# Results for crystals that contain zirconium: formation energy, density and mean nearest-neighbour distance

Runs in VASP with r2SCAN gave the formation energy, density and mean nearest-neighbour distance of the 8 crystals that contain zirconium listed in the table.

```
crystal    structure  formation energy (eV/atom)  density (g/cm³)  mean nearest-neighbour distance (Å)
ZrGeO3          Amm2                      −2.531             4.96                                1.944
NaLaZr2O6      I-42m                      −3.497             5.39                                2.182
Zr4Co7Ge6      Im-3m                      −0.557             8.41                                2.500
ZrTi2VSi8       Amm2                      −0.471             4.41                                2.493
Zr3TiN4         Imma                      −1.944             6.80                                2.214
Zr4TiN5         R-3m                      −1.959             6.92                                2.252
Zr5HfN6        P-6m2                      −1.951             8.30                                2.285
ZrHfO4        P4/mmm                      −3.795             8.54                                2.187
```

The highest formation energy in the table was found for ZrTi2VSi8, at −0.471 eV/atom. The lowest formation energy was that of ZrHfO4, at −3.795 eV/atom. The table showed a tendency for the mean nearest-neighbour distance to be larger in crystals whose formation energy was higher. Against this tendency, the mean nearest-neighbour distance of ZrGeO3 (1.944 Å) was smaller than that of ZrHfO4 (2.187 Å), even though ZrGeO3 had the higher formation energy (−2.531 eV/atom against −3.795 eV/atom). For the 3 crystals that contain oxygen, the mean formation energy came to −3.274 eV/atom. For the remaining crystals it came to −1.376 eV/atom.